Using Quantum ESPRESSO 7.5 with PBEsol, we calculated the phonon-limited electron mobility at 300 K and refractive index of 14 crystals of two elements. The table summarizes the values. Mobilities combine HSE06 bands (VASP) with GGA electron–phonon couplings (Quantum ESPRESSO).

```
crystal               electron mobility at 300 K (cm²/(V s))  long-wavelength refractive index
SrSe (rock salt)                                       52.71                              2.32
CaSe (rock salt)                                       74.58                              2.42
CaS (rock salt)                                        80.10                              2.28
MgO (wurtzite)                                        105.21                              1.75
Na2Te (antifluorite)                                  132.24                              2.10
MgS (rock salt)                                       140.42                              2.35
MgSe (wurtzite)                                       280.55                              2.18
MgSe (zinc blende)                                    300.55                              2.18
AlP (wurtzite)                                        306.76                              2.90
GeO2 (I4_1/amd)                                       374.31                              2.01
BeO (P4_2/mnm)                                        452.65                              1.74
BeS (zinc blende)                                     571.28                              2.32
AlN (zinc blende)                                     604.09                              2.15
BP (zinc blende)                                     1397.55                              3.05
```

At the upper end of the refractive index values is BP, with 3.05. At the lower end is BeO, with 1.74. In this table, the phonon-limited electron mobility at 300 K and the refractive index show no clear relation to each other. Taking the 3 crystals that contain oxygen as one group, their mean refractive index is 1.83. The remaining crystals have a mean of 2.39.